# A table of Poisson's ratio, longitudinal speed of sound and density for elemental crystals

The table below lists the Poisson's ratio, longitudinal speed of sound and density of 8 elemental crystals, all calculated with WC in GPAW.

| crystal | Poisson's ratio | longitudinal speed of sound (km/s) | density (g/cm³) |
|---|---|---|---|
| Si (diamond) | 0.23 | 8.711 | 2.321 |
| Si (P6_3/mmc) | 0.23 | 8.680 | 2.323 |
| Ge (diamond) | 0.22 | 4.973 | 5.242 |
| Sn (diamond) | 0.28 | 3.547 | 5.666 |
| Mo (bcc) | 0.30 | 6.538 | 10.353 |
| Pd (fcc) | 0.37 | 4.790 | 12.014 |
| Ta (bcc) | 0.35 | 4.219 | 16.879 |
| W (bcc) | 0.29 | 5.228 | 19.351 |

The highest density in this table is that of W, 19.351 g/cm³, while the lowest is that of Si (diamond), 2.321 g/cm³. The density and the Poisson's ratio tend to rise together in this table, although not without exception. Compared with Pd, W has the higher density (19.351 g/cm³ against 12.014 g/cm³), yet its Poisson's ratio of 0.29 is lower than the 0.37 of Pd.